# Crystals that contain antimony: mean nearest-neighbour distance and density

For 11 crystals that contain antimony, mean nearest-neighbour distance and density were calculated with SevenNet-l3i5, using SevenNet. The table gives the results. Mean atomic mass is a property of the formula, not a result of these runs.

| crystal | structure | mean nearest-neighbour distance (Å) | density (g/cm³) | mean atomic mass (u) |
|---|---|---|---|---|
| Ni2SbAs | P-6m2 | 2.4913 | 8.09 | 79 |
| Ba2BiSbO6 | C2/m | 2.2076 | 7.17 | 70 |
| PbSbAsO6 | P-31c | 1.9777 | 6.47 | 56 |
| BSb | zinc blende | 2.2873 | 5.97 | 66 |
| Ga4Sb3As | Pmm2 | 2.5847 | 5.35 | 90 |
| In5SbAs4 | Cm | 2.6992 | 5.35 | 100 |
| Ga2SbAs | P-4m2 | 2.5567 | 5.25 | 84 |
| Ga3In5Sb5P3 | Pm | 2.6014 | 5.12 | 93 |
| GaAlSb2 | R3m | 2.6828 | 4.72 | 85 |
| Cu3SbS4 | P-43m | 2.4122 | 4.29 | 55 |
| SiSbAsO7 | P6_3 | 1.7614 | 3.88 | 34 |

2.6992 Å for In5SbAs4 is the largest mean nearest-neighbour distance listed. The smallest is 1.7614 Å, for SiSbAsO7. The table shows a tendency: a larger mean nearest-neighbour distance goes mostly with a higher mean atomic mass. Against the trend, Cu3SbS4 has a larger mean nearest-neighbour distance than Ba2BiSbO6, 2.4122 Å against 2.2076 Å, and a mean atomic mass that is lower, 55 u against 70 u.